Below are 7 crystals that contain phosphorus. Their minimum direct gap, bulk modulus and Young's modulus were computed at the rVV10 level with the unnamed code.

```
crystal         minimum direct gap (eV)  bulk modulus (GPa)  Young's modulus (GPa)
AlBP2 (P-4m2)                     0.905              107.91                 185.71
GaAlP2 (P-4m2)                    1.718               78.54                 121.74
AlInP2 (P-4m2)                    1.392               69.84                  95.78
BP (R3m)                          0.883               67.63                 108.15
Al2PN (P-6m2)                     0.970               61.44                  47.83
Ge3As2P (C2/m)                    0.208               36.94                  61.01
GaAsP2Te6 (R3)                    0.501               24.27                  27.99
```

A tendency appears when we sort by the bulk modulus. As the bulk modulus becomes higher, the minimum direct gap mostly becomes larger. An exception to the trend: AlBP2 has a higher bulk modulus than AlInP2 (107.91 GPa against 69.84 GPa), but a smaller minimum direct gap (0.905 eV against 1.392 eV). Of all the crystals, GaAlP2 has the largest minimum direct gap, with 1.718 eV. At the other end stands Ge3As2P, with 0.208 eV.